Collected here are the density of states near the Fermi level and volume per atom of 13 crystals that contain aluminium. None of the values is taken from experiment, since each was obtained in a rev-vdW-DF2 calculation with VASP.

```
crystal               DOS within 0.2 eV of the Fermi level (states/eV per atom)  volume per atom (Å³)
Al3NiCuPt (P4mm)                                                          0.303                 13.24
AlCuSe2 (Amm2)                                                            0.197                 20.38
Al3Sb2N (Immm)                                                            0.284                 19.35
TiAl3 (Pmmm)                                                              0.544                 16.18
LaAl3Cu (I4mm)                                                            0.288                 19.56
Al4Ni3Ru (P4/mmm)                                                         0.374                 12.31
Al2TlSbC (P4mm)                                                           0.421                 22.57
AlPt3Pb2I2 (Imm2)                                                         0.391                 26.35
TiAl (P-3m1)                                                              0.750                 16.67
Al2B2AsN3 (P3m1)                                                          0.078                 10.47
Al3NiCuRu (P4mm)                                                          0.378                 12.88
Al2CuGeSe5 (P3m1)                                                         0.387                 20.51
Al2Pt (antifluorite)                                                      0.395                 17.33
```

At the upper end of the volume per atom values stands AlPt3Pb2I2 with 26.35 Å³, and at the lower end stands Al2B2AsN3 with 10.47 Å³. Comparing the volume per atom with the density of states near the Fermi level, we find no consistent pattern in these data. Splitting the table into the 3 crystals that contain nickel and the rest, we obtain mean volume per atom values of 12.81 Å³ and 18.94 Å³, respectively. It should be kept in mind that such calculations cannot tell whether each of these crystals can be made, and several are known only on paper.